We calculated electron affinity, band gap and mean nearest-neighbour distance for 13 films that contain phosphorus. The runs used r2SCAN in the unnamed code. Results are in the table.

| crystal | crystal structure | film | electron affinity (eV) | band gap (eV) | mean nearest-neighbour distance (Å) |
|---|---|---|---|---|---|
| Al4GaAsP4(11-20) | R3m | 3.9 Å | 3.6 | 2.5 | 2.30 |
| In4AsP3(11-20) | P3m1 | 4.2 Å | 3.5 | 2.2 | 2.50 |
| AlGaSbP(11-20) | R3m | 4.2 Å | 3.7 | 2.0 | 2.38 |
| In5Sb2P3(11-20) | R3m | 4.3 Å | 3.6 | 1.7 | 2.58 |
| GaInP2(11-20) | P3m1 | 6.0 Å | 4.4 | 1.3 | 2.38 |
| Al6As5P(010) | Cm | 18.1 Å | 4.3 | 1.3 | 2.41 |
| GaP(110) | zinc blende | 9.6 Å | 4.3 | 1.3 | 2.34 |
| In3AsP2(010) | Imm2 | 18.9 Å | 4.2 | 1.0 | 2.56 |
| CaCuP(11-20) | P6_3/mmc | 8.0 Å | 2.7 | 1.0 | 2.44 |
| MgZn2P2(11-20) | P-3m1 | 9.8 Å | 3.8 | 1.0 | 2.44 |
| Sr2Au2AsP(11-20) | P-6m2 | 4.4 Å | 2.8 | 0.9 | 2.64 |
| AlGaPN(11-20) | R3m | 8.6 Å | 4.4 | 0.4 | 1.94 |
| RuP4(001) | P-1 | 11.6 Å | 4.7 | 0.4 | 2.22 |

Crystals with a larger electron affinity mostly have a smaller mean nearest-neighbour distance. The trend fails for Al6As5P(010) and Al4GaAsP4(11-20). Of the two, Al6As5P(010) has the larger electron affinity, at 4.3 eV against 3.6 eV. Yet its mean nearest-neighbour distance of 2.41 Å is larger than the 2.30 Å of Al4GaAsP4(11-20). The mean nearest-neighbour distance ranges from 1.94 Å for AlGaPN(11-20) to 2.64 Å for Sr2Au2AsP(11-20).